The band gaps of 15 crystals of three elements were computed in GPAW at the PBE+D3(BJ) level and are listed here. The crystal structures were relaxed beforehand with PBEsol. Unlike the other columns, the mean atomic mass follows directly from the formula.

\begin{tabular}{lrr}
\hline
crystal & band gap (eV) & mean atomic mass (u) \\
\hline
MgAl2O4 (spinel) & 5.35 & 20.3 \\
MgAl2O4 (Imma) & 4.78 & 20.3 \\
MgSO (R3m) & 0.00 & 24.1 \\
GaAlN2 (Pm) & 1.89 & 31.2 \\
SiGe5N8 (F-43m) & 2.02 & 35.9 \\
BaCa2F6 (P-3m1) & 6.77 & 36.8 \\
LiCu3O2 (R-3m) & 1.27 & 38.3 \\
AlInP2 (R3m) & 1.41 & 50.9 \\
ZnCdO2 (Pmmm) & 0.00 & 52.4 \\
GaIn2P3 (I-4m2) & 0.87 & 65.4 \\
In2SbAs (P-4m2) & 0.00 & 106.6 \\
In2SbAs (Cm) & 0.00 & 106.6 \\
Ga4BiSb3 (Pmm2) & 0.00 & 106.6 \\
GePb2C (P3m1) & 0.00 & 124.8 \\
InAu4Sn (R3) & 0.00 & 170.2 \\
\hline
\end{tabular}

Crystals with a higher mean atomic mass mostly have a smaller band gap. The tendency fails for AlInP2 and MgSO. Although AlInP2 has the higher mean atomic mass, 50.9 u against 24.1 u, its band gap of 1.41 eV is larger than the 0.00 eV of MgSO. Split by whether they contain aluminium, the crystals differ in mean band gap: 3.36 eV for those 4, 0.99 eV for the others.